For 16 crystals of three elements, the table gives the band gaps as calculated with mBJ in VASP. Before the calculations, each structure was relaxed with PBE. The column of mean atomic mass comes from the formula, not from the calculations.

<table>
<tr><th>crystal</th><th>band gap (eV)</th><th>mean atomic mass (u)</th></tr>
<tr><td>TiSi2O6 (C2)</td><td>4.92</td><td>22.23</td></tr>
<tr><td>ScGaO3 (P6_3/mmc)</td><td>4.78</td><td>32.54</td></tr>
<tr><td>LuGaO3 (P6_3/mmc)</td><td>4.67</td><td>58.54</td></tr>
<tr><td>MgGeN2 (Pna2_1)</td><td>3.81</td><td>31.24</td></tr>
<tr><td>Na2ZnO2 (P2_1/c)</td><td>3.79</td><td>28.67</td></tr>
<tr><td>GaIn3O6 (R3)</td><td>3.12</td><td>51.02</td></tr>
<tr><td>AlBiO4 (P3_121)</td><td>2.64</td><td>49.99</td></tr>
<tr><td>AlIn3O6 (Cm)</td><td>2.61</td><td>46.74</td></tr>
<tr><td>MgCuF3 (P2/m)</td><td>2.24</td><td>28.97</td></tr>
<tr><td>Cs2PdC2 (P-3m1)</td><td>1.98</td><td>79.25</td></tr>
<tr><td>VAg3O4 (C2/c)</td><td>1.97</td><td>54.82</td></tr>
<tr><td>Al3InAs4 (Pm)</td><td>1.79</td><td>61.93</td></tr>
<tr><td>GaIn2P3 (P3m1)</td><td>1.37</td><td>65.38</td></tr>
<tr><td>Ag3SI (R32)</td><td>1.32</td><td>96.51</td></tr>
<tr><td>Rb2SnI6 (Fm-3m)</td><td>0.81</td><td>116.78</td></tr>
<tr><td>In4As3P (I-42m)</td><td>0.59</td><td>89.38</td></tr>
</table>

A larger band gap mostly goes with a lower mean atomic mass. LuGaO3 runs against this tendency: its band gap is larger than that of MgCuF3 (4.67 eV vs. 2.24 eV), but its mean atomic mass is higher (58.54 u vs. 28.97 u). The band gap ranges from 0.59 eV for In4As3P to 4.92 eV for TiSi2O6. Averaged over the 8 crystals that contain oxygen, the band gap is 3.56 eV. The remaining crystals average 1.74 eV.